Crystals of two elements and their calculated Drude plasma energy, density and basal-plane product of resistivity and mean free path

The following table reports calculated Drude plasma energy, density and basal-plane product of resistivity and mean free path for 11 crystals of two elements. The calculations were made with r2SCAN, and the unnamed code was used throughout.

```json
[
  {"crystal": "AlCu", "structure": "P3m1", "Drude plasma energy (eV)": 6.8, "density (g/cm³)": 5.6, "basal-plane product of resistivity and mean free path (×10⁻¹⁶ Ω m²)": 10.7},
  {"crystal": "IrMo3", "structure": "P-6m2", "Drude plasma energy (eV)": 6.4, "density (g/cm³)": 13.0, "basal-plane product of resistivity and mean free path (×10⁻¹⁶ Ω m²)": 5.9},
  {"crystal": "YB2", "structure": "I4/mmm", "Drude plasma energy (eV)": 5.4, "density (g/cm³)": 3.9, "basal-plane product of resistivity and mean free path (×10⁻¹⁶ Ω m²)": 13.6},
  {"crystal": "YSi2", "structure": "P6/mmm", "Drude plasma energy (eV)": 7.1, "density (g/cm³)": 4.2, "basal-plane product of resistivity and mean free path (×10⁻¹⁶ Ω m²)": 6.7},
  {"crystal": "V2W", "structure": "I4/mmm", "Drude plasma energy (eV)": 7.0, "density (g/cm³)": 11.2, "basal-plane product of resistivity and mean free path (×10⁻¹⁶ Ω m²)": 4.6},
  {"crystal": "Cu2Pt", "structure": "I4/mmm", "Drude plasma energy (eV)": 7.2, "density (g/cm³)": 14.0, "basal-plane product of resistivity and mean free path (×10⁻¹⁶ Ω m²)": 7.4},
  {"crystal": "IrB2", "structure": "P6_3/mmc", "Drude plasma energy (eV)": 6.1, "density (g/cm³)": 12.5, "basal-plane product of resistivity and mean free path (×10⁻¹⁶ Ω m²)": 12.2},
  {"crystal": "Na2Zn", "structure": "I4/mcm", "Drude plasma energy (eV)": 5.0, "density (g/cm³)": 2.4, "basal-plane product of resistivity and mean free path (×10⁻¹⁶ Ω m²)": 25.6},
  {"crystal": "CoSn2", "structure": "I4/mcm", "Drude plasma energy (eV)": 4.6, "density (g/cm³)": 9.1, "basal-plane product of resistivity and mean free path (×10⁻¹⁶ Ω m²)": 12.2},
  {"crystal": "TiIn2", "structure": "I4/mmm", "Drude plasma energy (eV)": 3.3, "density (g/cm³)": 7.3, "basal-plane product of resistivity and mean free path (×10⁻¹⁶ Ω m²)": 22.5},
  {"crystal": "Ta3Cu2", "structure": "I4/mmm", "Drude plasma energy (eV)": 4.6, "density (g/cm³)": 14.3, "basal-plane product of resistivity and mean free path (×10⁻¹⁶ Ω m²)": 8.8}
]
```

Taken as a whole, the table shows a smaller basal-plane product of resistivity and mean free path for crystals whose Drude plasma energy is higher. The tendency does not hold for YB2 and Ta3Cu2. With a Drude plasma energy of 5.4 eV, YB2 lies above Ta3Cu2 at 4.6 eV, yet the basal-plane product of resistivity and mean free path of YB2 is larger, with 13.6 ×10⁻¹⁶ Ω m² against 8.8 ×10⁻¹⁶ Ω m². Of the crystals in the table, Na2Zn has the largest basal-plane product of resistivity and mean free path, at 25.6 ×10⁻¹⁶ Ω m², and V2W the smallest, at 4.6 ×10⁻¹⁶ Ω m².